The table lists defect formation energy, outward shift of the neighbours and density of states near the Fermi level for 9 point defects in crystals that contain lithium. All values were calculated with PBE in the unnamed plane-wave code.

```
crystal,crystal structure,defect,defect formation energy (eV),mean outward shift of neighbours (Å),DOS within 0.4 eV of the Fermi level (states/eV per atom)
Li4CuAgBi2,R3m,"Li-on-Ag antisite, cell of 32 atoms",-0.675,0.013,0.09
Li7Pb2,Cmmm,"Li-on-Pb antisite (next to 13 Li and 1 Pb), cell of 36 atoms",1.576,0.050,0.24
LiTiO2,I4_1/amd,"Li-on-Ti antisite, cell of 32 atoms",0.051,0.061,0.28
LiRh2Si2,P4/mbm,"Rh vacancy, cell of 29 atoms",2.358,-0.021,0.29
Li2MgZnAg4,R-3m,"Mg-on-Li antisite, cell of 32 atoms",0.084,0.026,0.29
LiAg,P3m1,"Ag vacancy (site 1 of 2), cell of 35 atoms",0.928,-0.032,0.35
Li3Al2Pd3,Pmm2,"Al vacancy (site 1 of 2), cell of 31 atoms",1.307,-0.040,0.38
LiZr4CuS8,F-43m,"Cu-on-S antisite (next to 1 Li and 3 Zr), cell of 28 atoms",3.941,0.537,0.43
Li2Mg,Cmcm,"Li-on-Mg antisite, cell of 36 atoms",-0.025,-0.004,0.49
```

The outward shift of the neighbours ranges from −0.040 Å for the Al vacancy in Li3Al2Pd3 to 0.537 Å for the Cu-on-S antisite in LiZr4CuS8. The density of states near the Fermi level and the outward shift of the neighbours appear unrelated here. Defect energies are for neutral defects, with atoms exchanged with the pure elements.